The table below holds calculated values of elastic constant C44 and lattice thermal conductivity at 300 K for 15 crystals of space group P3m1. All of them come from PET-OMat-S runs in UPET.

```
crystal      C44 (GPa)  lattice thermal conductivity at 300 K (W/(m K))
MgCdHgTe3         11.1                                                2
MgCd5Te4Se2       11.7                                                3
Cd2SeS            14.3                                                9
AlIn5Sb3As3       19.0                                                5
MgZn3Se4          19.6                                               10
MgZn2SeS2         19.8                                               12
Al2InSb3          20.7                                               12
Zn3Te2S           20.8                                                5
Zn5HgSe2S4        24.6                                                3
AlIn5As3P3        26.4                                               19
AlGa2Sb2P         27.5                                               16
Al6SbP5           35.1                                               27
Al5InP6           36.4                                               33
AlGa2As2P         36.5                                               29
Ga2InN3           72.1                                               67
```

The table shows a tendency for the lattice thermal conductivity at 300 K to increase with the elastic constant C44. Compare Zn5HgSe2S4 with MgZn3Se4: Zn5HgSe2S4 has the higher elastic constant C44 (24.6 GPa versus 19.6 GPa) but the lower lattice thermal conductivity at 300 K (3 W/(m K) versus 10 W/(m K)). The lattice thermal conductivity at 300 K peaks at 67 W/(m K) for Ga2InN3 and bottoms out at 2 W/(m K) for MgCdHgTe3.